Sheets that contain tin, with calculated band gap, electron affinity and ionisation energy

PySCF was used to calculate the band gap, electron affinity and ionisation energy of 9 sheets that contain tin with LDA, and the results were entered in the table. The crystal structures had been relaxed beforehand with rev-vdW-DF2.

```
crystal                        form  band gap (eV)  electron affinity (eV)  ionisation energy (eV)
PbSnS2                     2 layers           1.06                   3.250                     4.3
GeSnSb4Te8                 2 layers           0.35                   4.497                     4.9
SnO                        2 layers           1.12                   3.739                     4.9
SnPbO2                     4 layers           0.78                   4.281                     5.1
SnSb2Te4    turned 180°, Te over Te           0.56                   4.543                     5.1
GeSnBi4Te8                 2 layers           0.56                   4.588                     5.1
Sn2AsBr                    2 layers           0.36                   5.153                     5.5
PtSnSe2S2                  2 layers           0.74                   4.810                     5.6
GeSnO2                 single layer           1.60                   4.080                     5.7
```

The largest band gap was calculated for GeSnO2, at 1.60 eV, and the smallest band gap for GeSnSb4Te8, at 0.35 eV. A larger electron affinity mostly went together with a smaller band gap. The tendency did not hold for PtSnSe2S2 and GeSnSb4Te8. With a larger electron affinity (4.810 eV against 4.497 eV), PtSnSe2S2 nevertheless had the larger band gap of the two (0.74 eV against 0.35 eV). A mean band gap of 1.17 eV was found for the 3 crystals that contain oxygen, compared with 0.60 eV for the remainder.